# Crystals that contain lutetium: calculated volume per atom, minimum optical phonon frequency and Drude plasma energy

For 10 crystals that contain lutetium, the volume per atom, minimum optical phonon frequency and Drude plasma energy were calculated with PBEsol, using VASP. The results are given in the table below.

\begin{tabular}{lrrrr}
\hline
crystal & structure & volume per atom (Å³) & min. optical phonon at Γ (cm⁻¹) & Drude plasma energy (eV) \\
\hline
LuC2 & I4/mmm & 12.37 & 333 & 7.47 \\
LuB2 & P6/mmm & 10.91 & 362 & 5.90 \\
LuInCu2 & Heusler & 16.80 & 117 & 5.28 \\
LuHgSn & half-Heusler & 25.98 & 106 & 5.16 \\
LuH2 & fluorite & 10.19 & 1001 & 5.13 \\
LuPd3 & Cu3Au type & 16.07 & 117 & 4.86 \\
LuRu2Si2 & I4/mmm & 15.91 & 107 & 4.72 \\
Lu4O & Pm-3m & 21.15 & 109 & 3.94 \\
LuBr2 & fluorite & 26.03 & 111 & 3.93 \\
Lu3MgO & Pm-3m & 20.15 & 99 & 3.37 \\
\hline
\end{tabular}

The highest minimum optical phonon frequency in the table belongs to LuH2, at 1001 cm⁻¹, and the lowest to Lu3MgO, at 99 cm⁻¹. As a general tendency, the volume per atom is smaller where the minimum optical phonon frequency is higher.

One exception concerns LuBr2 and Lu3MgO. The minimum optical phonon frequency is higher for LuBr2 (111 cm⁻¹) than for Lu3MgO (99 cm⁻¹), while the volume per atom of LuBr2, at 26.03 Å³, is larger than that of Lu3MgO, at 20.15 Å³. Similarly, LuInCu2 and LuRu2Si2 do not conform. The minimum optical phonon frequency of LuInCu2, 117 cm⁻¹, is higher than the 107 cm⁻¹ of LuRu2Si2. Even so, the volume per atom of LuInCu2 (16.80 Å³) is larger than that of LuRu2Si2 (15.91 Å³).